### Computed values of minimum direct gaps for crystals of space group Fd-3m that contain oxygen

The table below lists the minimum direct gaps of 12 crystals of space group Fd-3m that contain oxygen, as I calculated them with HSEsol in VASP. The crystal structures come from an earlier relaxation with PBEsol. The mean atomic mass in the table is not a calculated result. It follows from the formula.

```
crystal,mean atomic mass (u),minimum direct gap (eV)
Ta2Pb2O7,80.75,2.590
Ta2Hg2O7,79.55,2.600
SnO2,50.24,3.383
Ca2Ta2O7,50.37,3.633
Sc2Ti2O7,27.06,3.869
Ta2Cd2O7,63.52,4.003
Yb2Ti2O7,50.35,4.241
Sc2Sn2O7,39.94,4.433
TiO2,26.62,4.824
GeO2,34.88,4.894
CO2,14.67,5.907
SiO2,20.03,7.216
```

I find that a larger minimum direct gap usually goes with a lower mean atomic mass here. One deviation concerns Ta2Cd2O7 and SnO2: with 4.003 eV against 3.383 eV, Ta2Cd2O7 has the larger minimum direct gap, yet its mean atomic mass, 63.52 u, is higher than the 50.24 u of SnO2. For the crystals that contain tantalum, 4 in all, the minimum direct gap averages 3.207 eV, while the others average 4.846 eV. In the series CO2 5.907 eV, SiO2 7.216 eV, GeO2 4.894 eV, SnO2 3.383 eV, only one element changes, but the minimum direct gap neither rises nor falls all the way. The minimum direct gap of SiO2, 7.216 eV, is the largest in the table, and that of Ta2Pb2O7, 2.590 eV, is the smallest.